I used SIESTA with PBEsol+D3(BJ) to calculate the mean nearest-neighbour distance and transverse speed of sound of 17 crystals of three elements. The table collects the results.

| crystal | structure | mean nearest-neighbour distance (Å) | transverse speed of sound (km/s) |
|---|---|---|---|
| GeSiC2 | P3m1 | 1.909 | 6.0 |
| Cd2HgSe3 | P3m1 | 2.604 | 1.3 |
| Na4BrCl3 | Pm-3m | 2.798 | 2.5 |
| Ga3As2P | P3m1 | 2.395 | 3.0 |
| In3As2P | Imm2 | 2.569 | 2.3 |
| AlInP2 | P3m1 | 2.405 | 3.1 |
| InAlN2 | P3m1 | 1.950 | 3.7 |
| SrMg3O4 | Pm-3m | 2.272 | 4.8 |
| Sr3MgO4 | Pm-3m | 2.476 | 3.9 |
| Al5As2P3 | I-4m2 | 2.390 | 3.8 |
| MgCdS2 | P-4m2 | 2.459 | 2.1 |
| Al3As2P | Imm2 | 2.392 | 3.5 |
| Na5Li3Te4 | P-43m | 2.950 | 1.9 |
| SrMgO2 | P4/mmm | 2.381 | 4.3 |
| LuAl3O6 | R3 | 1.897 | 4.3 |
| Ca2ZnN2 | I4/mmm | 2.041 | 3.6 |
| Na2BrCl | P4/mmm | 2.836 | 2.4 |

As a rule, the mean nearest-neighbour distance falls as the transverse speed of sound rises in this table, though not in every case. One deviation concerns Sr3MgO4 and Al3As2P: with 3.9 km/s against 3.5 km/s, Sr3MgO4 has the higher transverse speed of sound, yet its mean nearest-neighbour distance, 2.476 Å, is larger than the 2.392 Å of Al3As2P.